### Maximum atomic spin moment and density of states near the Fermi level of crystals that contain oxygen from calculation

We calculate the maximum atomic spin moment and density of states near the Fermi level of 8 crystals that contain oxygen with vdW-DF2, using SIESTA, and collect the results in the table below. All calculations use geometries relaxed beforehand with PBEsol.

| crystal | max. spin moment of an atom (μB) | DOS within 0.2 eV of the Fermi level (states/eV per atom) |
|---|---|---|
| BaSrCr2O6 (Fm-3m) | 1.7 | 0.8 |
| SrCaScIrO6 (F-43m) | 0.0 | 0.6 |
| VO2 (P4_2/mnm) | 1.0 | 0.5 |
| VO2 (rutile) | 1.0 | 0.5 |
| SrCaScReO6 (F-43m) | 0.5 | 0.4 |
| Ti2MnFeO6 (R3) | 4.3 | 0.4 |
| Ti2MnCrO6 (R3) | 4.2 | 0.3 |
| NiAg2GeO4 (Pmm2) | 0.8 | 0.2 |

The density of states near the Fermi level and the maximum atomic spin moment show no clear relation in this table.